We calculated the volume per atom and density of 12 crystals of space group P-62m with PBE, using the unnamed plane-wave code, and list them in the table. The mean atomic mass needs no calculation of the crystal, since it follows from the formula alone.

```
crystal      mean atomic mass (u)  volume per atom (Å³)  density (g/cm³)
Lu8Te                         170                 28.72            9.813
TiPdGe                         76                 15.85            7.923
Sr2H3Se6N                      56                 22.43            4.109
MgCuP                          40                 14.90            4.413
ZrWSi                         101                 16.90            9.930
Mn3Co3Sb2As                    73                 14.55            8.372
ScFeGe                         58                 16.00            6.002
ZrVRu                          81                 16.90            7.966
MgAuP                          84                 17.72            7.878
MgAgP                          54                 17.76            5.085
Mn2As                          62                 13.49            7.585
Ga6Si2B                        54                 16.50            5.425
```

On the whole, the mean atomic mass is higher where the density is higher, although the rule is not strict. Not every pair fits, however. Compared with MgAuP, Mn3Co3Sb2As has the higher density, 8.372 g/cm³ against 7.878 g/cm³, and still its mean atomic mass of 73 u is lower than the 84 u of MgAuP. The lower density of MgAuP compared with Mn3Co3Sb2As comes entirely from the space its atoms occupy. Its atoms are heavier on average, but its volume per atom of 17.72 Å³, against 14.55 Å³ for Mn3Co3Sb2As, more than offsets this, as density is mass per atom divided by volume per atom. The highest density belongs to ZrWSi (9.930 g/cm³) and the lowest to Sr2H3Se6N (4.109 g/cm³). Although the density of Lu8Te (9.813 g/cm³) is close to that of ZrWSi (9.930 g/cm³), their mean atomic masses differ clearly: 170 u against 101 u.